The maximum gap near the Fermi level and defect formation energy of 16 point defects in crystals that contain silicon were calculated with PBEsol in Quantum ESPRESSO and are tabulated below.

```
crystal	crystal structure	defect	max. gap near the Fermi level (eV)	defect formation energy (eV)
SiO2	I-4m2	O vacancy (site 3 of 3), cell of 29 atoms	4.853	5.78
SiGeO4	P2_1	O vacancy (site 2 of 4), cell of 23 atoms	3.900	3.13
Si5GeN8	Pm	Si vacancy (site 1 of 5), cell of 27 atoms	3.118	11.79
Hf2SiGeO8	I-4m2	O vacancy (next to 1 Si), cell of 35 atoms	2.631	5.81
ZrHfSiGeO8	I-4m2	O vacancy (next to 1 Si), cell of 35 atoms	2.394	5.74
SnSiO4	Cmmm	O vacancy (3-fold site), +0.8% biaxial strain in the (001) plane, cell of 23 atoms	2.212	3.72
SiGeSn2O8	Cmmm	O vacancy (next to 1 Ge, 1 Si and 1 Sn), cell of 23 atoms	1.867	3.69
Si5SnC6	P31m	C vacancy (site 2 of 3), cell of 35 atoms	1.249	4.63
Si3Ge2SnN8	Pm	N vacancy (site 1 of 8), cell of 27 atoms	1.001	3.61
Si5PbC6	Cm	C vacancy (site 2 of 6), cell of 23 atoms	0.857	1.63
Si4SnC5	R3m	Sn-on-Si antisite (site 3 of 4), cell of 40 atoms	0.785	2.64
Si4Ge	C2	Si interstitial, cell of 31 atoms	0.434	3.37
Si7Ge3	R3m	Si-on-Ge antisite (next to 4 Ge), cell of 40 atoms	0.313	0.03
Si7Ge	P-43m	Li interstitial, cell of 33 atoms	0.260	0.12
SiGe	Pm	Ge-on-Si antisite (site 4 of 4), cell of 32 atoms	0.237	-0.04
Si	diamond	H interstitial, cell of 33 atoms	0.231	1.37
```

Among these crystals the defect formation energy is highest for the Si vacancy in Si5GeN8 (11.79 eV) and lowest for the Ge-on-Si antisite in SiGe (-0.04 eV). The maximum gap near the Fermi level broadly follows the defect formation energy: crystals whose defect formation energy is higher mostly have a larger maximum gap near the Fermi level. The C vacancy in Si5SnC6 departs from this: its defect formation energy is higher than that of the O vacancy in SiGeO4 (4.63 eV against 3.13 eV), yet its maximum gap near the Fermi level is smaller (1.249 eV against 3.900 eV). The defect formation energy of the O vacancy in SiO2 (5.78 eV) is close to that of the O vacancy in Hf2SiGeO8 (5.81 eV), while the maximum gap near the Fermi level is 4.853 eV and 2.631 eV respectively.